### Computed Young's modulus, Poisson's ratio and elastic constant C12 across elemental crystals

The table below lists the Young's modulus, Poisson's ratio and elastic constant C12 of 8 elemental crystals, all calculated with PET-OMAD-S in UPET 0.3.1.

```
crystal        Young's modulus (GPa)  Poisson's ratio  C12 (GPa)
Ba (fcc)                       12.12           0.1982       5.49
Sr (bcc)                       19.62           0.2184       9.59
Li (fcc)                       16.61           0.2937      11.55
Hf (hcp)                      117.10           0.2944      62.71
Cr (bcc)                      247.61           0.3328     155.38
Li (bcc)                        9.00           0.3869      13.12
Au (P6_3/mmc)                  62.43           0.4357     154.22
La (fcc)                        4.74           0.4716      26.46
```

The highest Poisson's ratio in this set belongs to La (0.4716). The lowest belongs to Ba (0.1982). On the whole, Poisson's ratio and elastic constant C12 rise together here: a higher Poisson's ratio usually comes with a higher elastic constant C12. The trend does not hold for La and Cr. La has a higher Poisson's ratio than Cr (0.4716 and 0.3328). Its elastic constant C12 of 26.46 GPa is still lower than the 155.38 GPa of Cr.